## Change in volume per atom and substitution energy of boron-doped crystals

Calculations with PBEsol in the unnamed plane-wave code provide the change in volume per atom and substitution energy of the 10 boron-doped crystals compiled below.

```
crystal	crystal structure	defect	change in volume (%)	substitution energy (eV)
Si3SnC4	P3m1	B-doped, −1.5% biaxial strain in the (0001) plane, cell of 32 atoms	0.881	1.62
NbWSi2C4	P3m1	B-doped, cell of 32 atoms	0.865	0.58
Ru4Si3Ge	R3	B-doped, cell of 32 atoms	-1.127	1.90
Sc2C	CdI2 type	B-doped, cell of 27 atoms	1.545	1.42
Nb2Si3C5	P3m1	B-doped, cell of 40 atoms	0.546	0.92
Mo2C	P-31m	B-doped, cell of 27 atoms	0.589	0.21
In2Ge2O7	C2/m	B-doped, cell of 33 atoms	-4.096	0.76
Mn3SnC	Pm-3m	B-doped, cell of 35 atoms	0.795	0.29
TiTa3C4	Pm-3m	B-doped, cell of 32 atoms	0.574	0.24
V3GeN	Cmcm	B-doped, cell of 30 atoms	0.629	2.12
```

The lowest substitution energy in the table is that of B-doped Mo2C (0.21 eV), and the highest substitution energy is that of B-doped V3GeN (2.12 eV). Sorting the crystals by substitution energy does not produce any clear ordering in change in volume per atom. The mean substitution energy is 1.59 eV among the 3 crystals that contain germanium and 0.75 eV among the remainder. The defects considered carry no charge, and the energies refer to exchange of atoms with the pure elements.